Computed values: ionisation energy, mean nearest-neighbour distance and band gap of films with (001) faces

The table lists 12 films with (001) faces with their ionisation energy, mean nearest-neighbour distance and band gap. All values were calculated with LDA in CP2K.

<table>
<tr><th>crystal</th><th>crystal structure</th><th>film</th><th>ionisation energy (eV)</th><th>mean nearest-neighbour distance (Å)</th><th>band gap (eV)</th></tr>
<tr><td>SiGeO4(001)</td><td>P2_1/c</td><td>4.7 Å</td><td>8.42</td><td>1.633</td><td>4.6</td></tr>
<tr><td>CdCl2(001)</td><td>Pnnm</td><td>3.9 Å</td><td>8.00</td><td>2.495</td><td>3.3</td></tr>
<tr><td>BiPO4(001)</td><td>Cmcm</td><td>10.8 Å</td><td>7.51</td><td>1.666</td><td>3.6</td></tr>
<tr><td>KCl(001)</td><td>rock salt</td><td>15.6 Å</td><td>6.43</td><td>3.038</td><td>5.0</td></tr>
<tr><td>TiO2(001)</td><td>I4_1/amd</td><td>12.1 Å</td><td>6.38</td><td>1.911</td><td>1.3</td></tr>
<tr><td>ZrTiO4(001)</td><td>P2/c</td><td>5.2 Å</td><td>6.35</td><td>1.895</td><td>2.9</td></tr>
<tr><td>TlI(001)</td><td>–</td><td>8 Å, Tl at the surface</td><td>6.03</td><td>3.100</td><td>2.9</td></tr>
<tr><td>AlN(001)</td><td>rock salt</td><td>6.1 Å</td><td>5.06</td><td>1.990</td><td>3.5</td></tr>
<tr><td>PbSe(001)</td><td>–</td><td>9 Å, Pb at the surface</td><td>4.77</td><td>2.902</td><td>0.7</td></tr>
<tr><td>CdAs(001)</td><td>Pbca</td><td>8.0 Å</td><td>4.76</td><td>2.526</td><td>0.7</td></tr>
<tr><td>ScInN2(001)</td><td>I4_1/amd</td><td>9.1 Å</td><td>4.12</td><td>2.191</td><td>0.2</td></tr>
<tr><td>CaMgZnO3(001)</td><td>–</td><td>9 Å, Ca at the surface</td><td>3.10</td><td>2.096</td><td>1.4</td></tr>
</table>

On the whole, a crystal with a larger band gap also has a higher ionisation energy. This is a tendency, not a law. Compare AlN(001) and TiO2(001). AlN(001) has the larger band gap, 3.5 eV against 1.3 eV. But its ionisation energy, 5.06 eV, is lower than the 6.38 eV of TiO2(001). Another counter-example is CaMgZnO3(001) compared with PbSe(001). The larger band gap belongs to CaMgZnO3(001), with 1.4 eV against 0.7 eV. Even so, CaMgZnO3(001) has an ionisation energy of 3.10 eV, which is lower than the 4.77 eV of PbSe(001). Of all the crystals here, SiGeO4(001) has the highest ionisation energy: 8.42 eV. At the other end sits CaMgZnO3(001), with 3.10 eV.